**Crystals of space group Pmm2 and their calculated density and volume per atom**

For each of 8 crystals of space group Pmm2, the workflow calculated the density and volume per atom with PBE, using VASP. The results are collected in the following table. As is usual for PBE, the volumes are slightly larger than measured ones, and the densities accordingly slightly too low.

```
crystal,density (g/cm³),volume per atom (Å³)
HfNb3N4,9.737,10.94
GeSn3O8,6.464,11.92
Ru11Mo,12.007,13.92
PtRuW2,18.077,15.24
IrRu11,13.065,13.81
Zn3Al2Pd3,8.004,14.76
Al5GaSb6,4.282,30.22
Cu3Ag3SnSb,8.997,17.41
```

The volume per atom gives little indication of the density here, since the two do not follow each other in any clear way. The density of a crystal is its mean atomic mass divided by its volume per atom. With the mass in u and the volume in Å³, multiplying the quotient by 1.6605 gives the density in g/cm³.